The table summarizes r2SCAN results from VASP for the change in volume per atom, substitution energy and distance to the site's neighbours of 12 point defects in crystals that contain oxygen.

| crystal | crystal structure | defect | change in volume (%) | substitution energy (eV) | mean distance to neighbours (Å) |
|---|---|---|---|---|---|
| Na3BiO4 | P2/c | Ge-doped, cell of 32 atoms | −2.6 | −0.86 | 1.9353 |
| MgZn2O3 | P3m1 | Li-doped, cell of 36 atoms | −0.9 | 3.66 | 1.9853 |
| Ag5Pb2O6 | P-31m | C-doped, cell of 26 atoms | −0.7 | 4.98 | 2.1668 |
| Sr3AlO | Pm-3m | N-doped, cell of 40 atoms | 0.7 | 4.18 | 2.5584 |
| K2NbBiO6 | Fm-3m | W-doped, cell of 40 atoms | 0.8 | −6.51 | 1.9633 |
| HfSiO4 | I4_1/amd | Ag-doped, cell of 36 atoms | 1.1 | 15.30 | 2.2968 |
| MgZnO2 | P3m1 | Ag-doped, cell of 36 atoms | 1.7 | 6.84 | 2.1860 |
| TaVO5 | Pnma | Mo-doped, cell of 28 atoms | 1.8 | 2.14 | 1.7627 |
| AlInCu2O4 | R-3m | Zn-doped, cell of 32 atoms | 2.2 | 4.16 | 2.1424 |
| AlGa2InO6 | R3 | Sn-doped, cell of 40 atoms | 2.9 | 5.78 | 2.1334 |
| RuO2 | P4_2/mnm | Zr-doped, cell of 24 atoms | 3.1 | −6.27 | 2.0761 |
| GaBO3 | R-3c | Sn-doped, cell of 40 atoms | 4.2 | 3.03 | 2.1974 |

The substitution energy spans from −6.51 eV for W-doped K2NbBiO6 up to 15.30 eV for Ag-doped HfSiO4. Looking down the table, the crystals with a higher substitution energy mostly show a larger distance to the site's neighbours as well. Not every crystal follows this pattern. Compare Sn-doped AlGa2InO6 and Sn-doped GaBO3, whose substitution energy values are 5.78 eV and 3.03 eV, respectively. Although the substitution energy of Sn-doped AlGa2InO6 is higher, its distance to the site's neighbours (2.1334 Å) is smaller than that of Sn-doped GaBO3 (2.1974 Å). Ag-doped MgZnO2 and N-doped Sr3AlO also go against the tendency. With 6.84 eV, Ag-doped MgZnO2 has the higher substitution energy of the two (N-doped Sr3AlO: 4.18 eV), but its distance to the site's neighbours of 2.1860 Å is smaller than the 2.5584 Å found for N-doped Sr3AlO.